The volume per atom and maximum zone-centre phonon frequency without LO shift of 13 crystals of space group P3m1 that contain selenium follow, all computed in MACE with MACE-MPA-0.

| crystal | volume per atom (Å³) | max. phonon at Γ, no LO shift (cm⁻¹) |
|---|---|---|
| Mn2BeSeS2 | 19.9 | 497.93 |
| TiSnSe | 21.6 | 234.10 |
| Zn5CdSe3S3 | 23.0 | 308.18 |
| Zn6TeSe3S2 | 23.5 | 296.09 |
| ZnCdSeS | 24.9 | 255.25 |
| BeCdTeSe | 26.2 | 479.52 |
| MgCdSeS | 26.7 | 277.84 |
| Zn2Pb2SeS3 | 28.0 | 295.26 |
| Sn3TeSeS | 28.4 | 192.56 |
| Zr2HfPb3Se9 | 30.3 | 227.56 |
| HgCdSe2 | 30.7 | 160.35 |
| MgCdSn8Se10 | 32.8 | 239.96 |
| Hg5PbTe5Se | 37.9 | 137.64 |

- The volume per atom ranges from 19.9 Å³ for Mn2BeSeS2 to 37.9 Å³ for Hg5PbTe5Se.
- Sorting by maximum zone-centre phonon frequency without LO shift roughly reverses the order by volume per atom: the higher the maximum zone-centre phonon frequency without LO shift, the smaller the volume per atom, on the whole.
- Not every pair follows the rule. The maximum zone-centre phonon frequency without LO shift of BeCdTeSe is higher than that of TiSnSe, 479.52 cm⁻¹ against 234.10 cm⁻¹, yet its volume per atom, 26.2 Å³, is larger than that of TiSnSe, 21.6 Å³.
- Another case: MgCdSn8Se10 shows a higher maximum zone-centre phonon frequency without LO shift than Sn3TeSeS does (239.96 cm⁻¹ and 192.56 cm⁻¹), and still its volume per atom, at 32.8 Å³, is larger than the 28.4 Å³ of Sn3TeSeS.